Calculated effective hole mass and mean nearest-neighbour distance for crystals of space group I4/mmm that contain oxygen

For 13 crystals of space group I4/mmm that contain oxygen, the effective hole mass and mean nearest-neighbour distance given here come from r2SCAN calculations run in VASP 6.6.1.

```
crystal       hole mass (mₑ)  mean nearest-neighbour distance (Å)
Mg6ZnO7                0.840                                2.095
Mg4ZnO5                0.844                                2.096
Sr2PbO4                0.915                                2.197
Ca2SiO4                1.080                                1.945
Na2La2Si3O10           1.277                                1.891
Ca2GeO4                1.284                                1.990
Ca2SnO4                1.291                                2.069
Ca2PbO4                1.378                                2.121
Ca2HfO4                1.404                                2.081
SrLi2Ta2O7             1.522                                2.034
SrTa2Bi2O9             1.621                                2.107
La2Ag2Si3O10           1.965                                1.910
Sr2MnO4                2.244                                2.084
```

The effective hole mass of Sr2MnO4, 2.244 mₑ, is the largest effective hole mass listed, while that of Mg6ZnO7, 0.840 mₑ, is the smallest effective hole mass. In this set, mean nearest-neighbour distances and effective hole masses vary without any clear connection. Mg4ZnO5 and SrTa2Bi2O9 nearly match in mean nearest-neighbour distance, at 2.096 Å and 2.107 Å, while their effective hole masses of 0.844 mₑ and 1.621 mₑ are well apart.